The following table gives the calculated electron affinity, minimum direct gap and ionisation energy for each of 10 films with (100) faces. All values were obtained with HSE06 in VASP. The geometries were not optimized anew: they had been relaxed beforehand with PBEsol.

```json
[
  {"crystal": "PdSeS(100)", "crystal structure": "Pca2_1", "film": "11.5 Å", "electron affinity (eV)": 4.6, "minimum direct gap (eV)": 1.0, "ionisation energy (eV)": 5.156},
  {"crystal": "Hg5TeSe4(100)", "crystal structure": "I-4m2", "film": "8.8 Å", "electron affinity (eV)": 4.4, "minimum direct gap (eV)": 1.2, "ionisation energy (eV)": 5.596},
  {"crystal": "Ga4InAs5(100)", "crystal structure": "I-4", "film": "4.6 Å", "electron affinity (eV)": 4.0, "minimum direct gap (eV)": 1.0, "ionisation energy (eV)": 5.026},
  {"crystal": "Sc2GeTe4(100)", "crystal structure": "I-4m2", "film": "5.8 Å", "electron affinity (eV)": 3.8, "minimum direct gap (eV)": 1.8, "ionisation energy (eV)": 5.163},
  {"crystal": "In2CuPS2(100)", "crystal structure": "I-4m2", "film": "4.0 Å", "electron affinity (eV)": 3.8, "minimum direct gap (eV)": 1.9, "ionisation energy (eV)": 5.713},
  {"crystal": "ZrTiO4(100)", "crystal structure": "Pmma", "film": "7.8 Å", "electron affinity (eV)": 3.8, "minimum direct gap (eV)": 4.4, "ionisation energy (eV)": 7.722},
  {"crystal": "PbSnS2(100)", "crystal structure": "C2/m", "film": "20.6 Å", "electron affinity (eV)": 3.6, "minimum direct gap (eV)": 0.9, "ionisation energy (eV)": 4.471},
  {"crystal": "Si2Ge(100)", "crystal structure": "C2/m", "film": "11.7 Å, H-capped", "electron affinity (eV)": 3.3, "minimum direct gap (eV)": 1.7, "ionisation energy (eV)": 4.988},
  {"crystal": "Be4CdSe5(100)", "crystal structure": "I-4m2", "film": "7.4 Å", "electron affinity (eV)": 3.2, "minimum direct gap (eV)": 2.8, "ionisation energy (eV)": 5.702},
  {"crystal": "Mg3TeSeS(100)", "crystal structure": "Imm2", "film": "8.5 Å", "electron affinity (eV)": 3.1, "minimum direct gap (eV)": 3.0, "ionisation energy (eV)": 6.138}
]
```

The ionisation energy ranges from 4.471 eV for PbSnS2(100) to 7.722 eV for ZrTiO4(100). In most cases, the crystals whose ionisation energy is higher are also those whose minimum direct gap is larger. Consider, as a counterexample, PdSeS(100) and Si2Ge(100). The ionisation energy is 5.156 eV for PdSeS(100) and 4.988 eV for Si2Ge(100), whereas the minimum direct gap is 1.0 eV and 1.7 eV, so the minimum direct gap of PdSeS(100) is smaller despite its higher ionisation energy. The ionisation energy hardly distinguishes Hg5TeSe4(100) (5.596 eV) from Be4CdSe5(100) (5.702 eV). The minimum direct gap, however, does: 1.2 eV for Hg5TeSe4(100), 2.8 eV for Be4CdSe5(100).